We calculated the mean nearest-neighbour distance, band gap and formation energy of 20 crystals of space group P3m1 that contain selenium with PBE, using GPAW, and collected the results in the table. The mean atomic mass is not a calculated result. It follows directly from the formula.

| crystal | mean nearest-neighbour distance (Å) | mean atomic mass (u) | band gap (eV) | formation energy (eV/atom) |
|---|---|---|---|---|
| Hg4TeSeS2 | 2.6480 | 134.1 | 0.0 | -0.1776 |
| HgSn2Te2Se | 3.0608 | 128.7 | 0.0 | -0.2206 |
| Cd2HgTe2Se | 2.7818 | 126.6 | 0.0 | -0.4034 |
| SnPb2SeS2 | 2.9655 | 112.7 | 0.2 | -0.5030 |
| GaAuSe2 | 2.5194 | 106.2 | 0.0 | -0.2397 |
| ZnHg2SeS2 | 2.4961 | 101.6 | 0.0 | -0.3636 |
| MgPbSe2 | 2.6930 | 97.4 | 1.1 | -0.7834 |
| AlAuSe2 | 2.4797 | 95.5 | 0.0 | -0.3315 |
| Ge2SnTeSe2 | 2.8021 | 91.6 | 0.4 | -0.2376 |
| Co2Pd2Te2SeS | 2.5432 | 87.1 | 0.0 | -0.1589 |
| Ni2Pd2Te2SeS | 2.5779 | 87.1 | 0.0 | -0.2115 |
| AgAsSe2 | 2.5162 | 85.2 | 0.5 | -0.0600 |
| MnCdSe2 | 2.5817 | 81.3 | 0.1 | -0.4838 |
| MnNiTeSe | 2.6229 | 80.1 | 0.0 | -0.1905 |
| Cd6SeS5 | 2.5698 | 76.1 | 0.7 | -0.6508 |
| Zn5HgSe3S3 | 2.4225 | 71.7 | 0.8 | -0.6422 |
| CdCu3Se2S2 | 2.3420 | 65.6 | 0.0 | -0.2293 |
| Zn5SnSe3S3 | 2.4408 | 64.9 | 0.5 | -0.6313 |
| ZnCuSeS | 2.3336 | 60.0 | 0.0 | -0.4396 |
| Cu2SeS | 2.2874 | 59.5 | 0.0 | -0.1435 |

Where the mean atomic mass is higher, the mean nearest-neighbour distance is usually larger too. One pair that goes against it is ZnHg2SeS2 (mean atomic mass 101.6 u, mean nearest-neighbour distance 2.4961 Å) and MnNiTeSe (mean atomic mass 80.1 u, mean nearest-neighbour distance 2.6229 Å). ZnHg2SeS2 has the higher mean atomic mass, yet its mean nearest-neighbour distance is smaller. Start with the extremes: the mean nearest-neighbour distance is largest for HgSn2Te2Se, at 3.0608 Å, and smallest for Cu2SeS, at 2.2874 Å.